**Calculated Young's modulus, transverse speed of sound and bulk modulus of crystals that contain yttrium**

This table collects our SevenNet-l3i5+D3(BJ) results for the Young's modulus, transverse speed of sound and bulk modulus of 13 crystals that contain yttrium. We run all calculations in SevenNet.

| crystal | Young's modulus (GPa) | transverse speed of sound (km/s) | bulk modulus (GPa) |
|---|---|---|---|
| LaYTa2O8 (P2) | 165.1 | 2.9 | 139.4 |
| YSc2In3N6 (C2/m) | 229.4 | 3.7 | 180.4 |
| NaYSn2O6 (P4/mmm) | 200.8 | 3.7 | 159.7 |
| LaY2ScO6 (R3) | 153.7 | 3.3 | 132.2 |
| YAl2InO6 (Imm2) | 249.3 | 4.1 | 190.7 |
| YScTa2O8 (P2) | 139.2 | 2.7 | 132.3 |
| Y2Al3GaIn2O12 (R3) | 196.4 | 3.7 | 175.8 |
| YPdSb (half-Heusler) | 92.8 | 2.1 | 92.3 |
| YSc5In2N8 (R3m) | 275.6 | 4.4 | 191.9 |
| YNiSb (half-Heusler) | 101.9 | 2.3 | 109.3 |
| YGa2InO6 (P-3m1) | 182.1 | 3.4 | 166.4 |
| Y3AlGa2N6 (Cm) | 106.5 | 2.8 | 132.9 |
| LaYScAlO6 (R3) | 171.7 | 3.5 | 148.5 |

In most cases, a higher transverse speed of sound goes with a higher Young's modulus. LaY2ScO6 and LaYTa2O8 go against this tendency: LaY2ScO6 has the higher transverse speed of sound (3.3 km/s against 2.9 km/s), yet its Young's modulus is lower, 153.7 GPa against 165.1 GPa. For the remaining crystals the mean transverse speed of sound is 2.9 km/s, while for the 5 that contain indium it is 3.9 km/s. These calculations leave open whether every crystal here can be made. Some of them exist only on paper.